Table of formation energy, minimum optical phonon frequency, minimum direct gap and mean nearest-neighbour distance for crystals that contain silicon

This exercise uses calculated data for 8 crystals that contain silicon. The table gives formation energy, minimum optical phonon frequency, minimum direct gap and mean nearest-neighbour distance, obtained with PBEsol in VASP.

| crystal | structure | formation energy (eV/atom) | min. optical phonon at Γ (cm⁻¹) | minimum direct gap (eV) | mean nearest-neighbour distance (Å) |
|---|---|---|---|---|---|
| Si4GeSn | I-4m2 | 0.085 | 75.88 | 0.180 | 2.413 |
| ZrSiSe4 | I4_1/amd | -0.764 | -43.18 | 0.919 | 2.355 |
| MgCu2SiSe2S2 | Fmm2 | -0.629 | 57.22 | 1.215 | 2.258 |
| CdSiO3 | R32 | -1.924 | 25.58 | 2.177 | 1.895 |
| ZrSi2GeO8 | Cmm2 | -2.598 | -69.84 | 2.411 | 1.822 |
| Si2GeSnO8 | Cmm2 | -2.219 | 164.64 | 2.393 | 1.819 |
| Sr2SiCN4 | C2/m | -0.700 | 104.09 | 1.649 | 1.700 |
| SiO2 | I-42d | -2.886 | 123.63 | 5.779 | 1.621 |

There is a general trend between the formation energy and the minimum direct gap. It is not strict, but a higher formation energy mostly means a smaller minimum direct gap. MgCu2SiSe2S2 and ZrSiSe4 run against this tendency. Although MgCu2SiSe2S2 has the higher formation energy (-0.629 eV/atom, compared with -0.764 eV/atom for ZrSiSe4), its minimum direct gap of 1.215 eV is larger than the 0.919 eV of ZrSiSe4. Of all the crystals, Si4GeSn has the highest formation energy, with 0.085 eV/atom. At the other end stands SiO2, with -2.886 eV/atom. Of the crystals in the table, 4 contain oxygen. Their average formation energy is -2.407 eV/atom. For the remaining crystals the average is -0.502 eV/atom.

Look at the signs of the phonon frequencies in the table. A negative value marks an imaginary frequency. Such a frequency tells us that this form of the structure is not stable.